# Poisson's ratio, Young's modulus and Debye temperature computed for crystals of space group I4mm

Below are calculated values of the Poisson's ratio, Young's modulus and Debye temperature for 10 crystals of space group I4mm, obtained with PET-MAD-S 1.6 in UPET.

| crystal | Poisson's ratio | Young's modulus (GPa) | elastic Debye temperature (K) |
|---|---|---|---|
| TiW2Si5Ge | 0.173 | 331.91 | 560.3 |
| ZrHf2C2N | 0.192 | 393.82 | 553.6 |
| Zr3HfIn4N8 | 0.244 | 301.87 | 537.2 |
| Cs2PtCl5F | 0.247 | 18.36 | 143.1 |
| AlGaInP3 | 0.264 | 115.24 | 399.1 |
| AlGaInN3 | 0.272 | 262.75 | 598.5 |
| AlGaInAs3 | 0.274 | 95.87 | 308.9 |
| Cs2PtClF5 | 0.280 | 20.26 | 149.5 |
| AlGaInSb3 | 0.289 | 67.48 | 232.8 |
| BaIn2AgIr | 0.342 | 56.82 | 176.9 |

The highest Poisson's ratio in the table belongs to BaIn2AgIr, at 0.342, while TiW2Si5Ge has the lowest, at 0.173. The Young's modulus tends to run against the Poisson's ratio, being lower for most crystals whose Poisson's ratio is higher. AlGaInAs3 and Cs2PtCl5F go against this tendency: with a Poisson's ratio of 0.274, AlGaInAs3 exceeds Cs2PtCl5F (0.247) in this respect, yet its Young's modulus, 95.87 GPa, is higher than that of Cs2PtCl5F, 18.36 GPa. Although the Poisson's ratio is almost identical for AlGaInN3 (0.272) and AlGaInAs3 (0.274), the Young's modulus is 262.75 GPa for the former and 95.87 GPa for the latter.